### Calculated maximum atomic spin moments for crystals of space group P2_13

For 7 crystals of space group P2_13, the maximum atomic spin moments given here were computed with r2SCAN, using VASP. Before these calculations, each structure was relaxed with PBEsol. No calculation lies behind the mean atomic mass, which is determined by the composition given in the formula.

| crystal | max. spin moment of an atom (μB) | mean atomic mass (u) |
|---|---|---|
| FeGe | 1.732 | 64.24 |
| CrGe | 1.825 | 62.31 |
| MnSi | 2.172 | 41.51 |
| MnGe | 2.521 | 63.78 |
| MnGa | 3.091 | 62.33 |
| MnPb | 3.799 | 131.07 |
| LiMnF3 | 4.617 | 23.77 |

Plotted against each other, the maximum atomic spin moment and the mean atomic mass of these crystals scatter without a clear trend. Averaged over the 3 crystals that contain germanium, the maximum atomic spin moment is 2.026 μB, against 3.420 μB for the rest.